In this section I turn to 17 crystals of space group Cm. Their band gaps, as listed below, come from calculations with r2SCAN+D3(BJ)-ATM that I carried out in the unnamed plane-wave code. The atomic positions and cell shapes are those obtained by an earlier relaxation with r2SCAN. The mean atomic mass in the table is not a result of the calculations. It follows directly from the chemical formula.

```
crystal      mean atomic mass (u)  band gap (eV)
Sc2SiGeO7                    27.5            5.0
La2SiGeO7                    44.6            4.9
Al2SiGeO7                    24.2            4.6
Ta2O5                        63.1            3.6
In2SiGeO7                    40.2            3.2
Nb2O5                        38.0            3.0
CuAg2C3S3N3                  37.8            2.4
AlGaIn2P4                    56.3            1.7
AlInBP3                      40.9            0.9
GaB5As6                      47.8            0.8
AlInBAs3                     62.9            0.6
Ga6Sb4AsP                    84.3            0.4
In4As2PN                     81.8            0.0
Zr3HfSi8                     56.4            0.0
GaIn4Sb3As2                 104.4            0.0
Nb4As3P                      78.4            0.0
GaB5Sb3As3                   59.5            0.0
```

The mean atomic mass hardly distinguishes In2SiGeO7 from AlInBP3, being 40.2 u and 40.9 u respectively. Their band gap does: 3.2 eV for In2SiGeO7, 0.9 eV for AlInBP3. There is a tendency, though not a strict one, for the band gap to decrease as the mean atomic mass increases. A counterexample: Ta2O5 (mean atomic mass 63.1 u, band gap 3.6 eV) and AlInBP3 (mean atomic mass 40.9 u, band gap 0.9 eV). The mean atomic mass of Ta2O5 is higher, yet its band gap is larger. I find another exception in La2SiGeO7 and CuAg2C3S3N3. With a mean atomic mass of 44.6 u, La2SiGeO7 exceeds CuAg2C3S3N3 (37.8 u), but the band gap of La2SiGeO7, 4.9 eV, is larger than the 2.4 eV found for CuAg2C3S3N3. I have separated the 6 crystals that contain oxygen from the rest. Their mean band gap is 4.0 eV, against 0.6 eV for the others.